**Crystals that contain oxygen compared by band gaps**

Calculated with HSE06@PBE in GPAW 26.7.0, the band gaps of 12 crystals that contain oxygen are collected in the table below. Before these calculations, all structures were relaxed using PBEsol. No calculation is behind the mean atomic mass. It is fixed by the formula.

```
crystal    structure  mean atomic mass (u)  band gap (eV)
Bi2O3           R-3c                    93           3.17
MgTaNbO6      P4_2nm                    44           4.45
SrO        rock salt                    52           5.02
Cs3As5O9        P31m                    54           4.27
Sr4PtO6         R-3c                    58           3.96
NaTaO3        P4/mbm                    50           4.13
ZrAl2PbO6     P4/mmm                    45           3.28
CaWPb2O6       Fm-3m                    73           4.06
Zn2AsHO5         P-1                    32           4.48
SiO2              P1                    20           7.54
BaGeP2O8        C2/m                    33           6.38
TaAlO4        I4_1md                    45           4.62
```

The largest band gap in the table belongs to SiO2 (7.54 eV), the smallest to Bi2O3 (3.17 eV). Crystals with a larger band gap mostly have a lower mean atomic mass, though not in every case. Compare Cs3As5O9 with ZrAl2PbO6. The band gap of Cs3As5O9 is larger (4.27 eV against 3.28 eV), yet its mean atomic mass (54 u) is higher than that of ZrAl2PbO6 (45 u).